# Maximum shift of a host atom, maximum gap near the Fermi level and defect formation energy across point defects in crystals that contain aluminium

Here we give calculated maximum shift of a host atom, maximum gap near the Fermi level and defect formation energy for 8 point defects in crystals that contain aluminium. All values come from PBEsol runs in GPAW.

```
crystal   crystal structure                                                                        defect  max. shift of a host atom (Å)  max. gap near the Fermi level (eV)  defect formation energy (eV)
Al5GaAs6               Pmm2                                              H interstitial, cell of 25 atoms                            0.5                                 1.3                           1.6
VAlC2                   R3m                                              H interstitial, cell of 29 atoms                            0.2                                 0.9                           0.1
AlGaS3                 C2/m                                             Li interstitial, cell of 31 atoms                            1.6                                 0.9                          -1.0
Al2Se3                   Cc                                    Al vacancy (site 2 of 2), cell of 29 atoms                            1.4                                 0.8                           1.7
AlBP2                   R3m                                            B-on-Al antisite, cell of 28 atoms                            0.3                                 0.7                           0.0
Al2AsP                  R3m  Al-on-P antisite, +4.5% biaxial strain in the (0001) plane, cell of 28 atoms                            0.2                                 0.6                           3.4
Al4GaAs5               Imm2                                             Al interstitial, cell of 31 atoms                            0.4                                 0.5                           3.1
InAlN2                 P3m1                                             Cu interstitial, cell of 37 atoms                            0.2                                 0.2                           3.6
```

Of all entries, the H interstitial in Al5GaAs6 has the largest maximum gap near the Fermi level, at 1.3 eV, and the Cu interstitial in InAlN2 the smallest, at 0.2 eV. Across the table, defect formation energy and maximum gap near the Fermi level mostly move in opposite directions, a higher defect formation energy usually meaning a smaller maximum gap near the Fermi level. Compare the H interstitial in Al5GaAs6 and the B-on-Al antisite in AlBP2: the H interstitial in Al5GaAs6 has the higher defect formation energy, 1.6 eV against 0.0 eV, yet its maximum gap near the Fermi level of 1.3 eV is larger than the 0.7 eV found for the B-on-Al antisite in AlBP2. The defects are neutral, and their energies are for atoms exchanged with the pure elements.